## Crystals that contain hafnium: calculated volume per atom, shear modulus and bulk modulus

Calculated values of the volume per atom, shear modulus and bulk modulus are presented for 9 crystals that contain hafnium. The calculations were carried out with UPET at the PET-MAD-S 1.6 level.

```
crystal,volume per atom (Å³),shear modulus (GPa),bulk modulus (GPa)
HfWO4 (P2_1),10.86,88,201.6
HfSi2Ge3N8 (C2),11.16,91,175.7
Hf2Nb3N5 (R-3m),11.20,105,231.4
HfTa5C6 (P-3m1),11.30,145,251.9
Hf2TiTaNbC5 (Imm2),11.45,174,245.3
Zr5HfN6 (C2/m),12.08,131,209.2
Zr3HfIn4N8 (I4mm),12.41,121,196.4
HfTi5Si4 (P4/m),15.66,94,126.5
HfSn5C6 (P31m),16.06,75,136.1
```

Across the table, the shear modulus spans from 75 GPa in HfSn5C6 up to 174 GPa in Hf2TiTaNbC5. In broad terms, the bulk modulus tends to be higher where the shear modulus is higher. HfTi5Si4 and HfWO4 run counter to this tendency. The shear modulus of HfTi5Si4 (94 GPa) exceeds that of HfWO4 (88 GPa), whereas the bulk modulus of HfTi5Si4 (126.5 GPa) is lower than that of HfWO4 (201.6 GPa).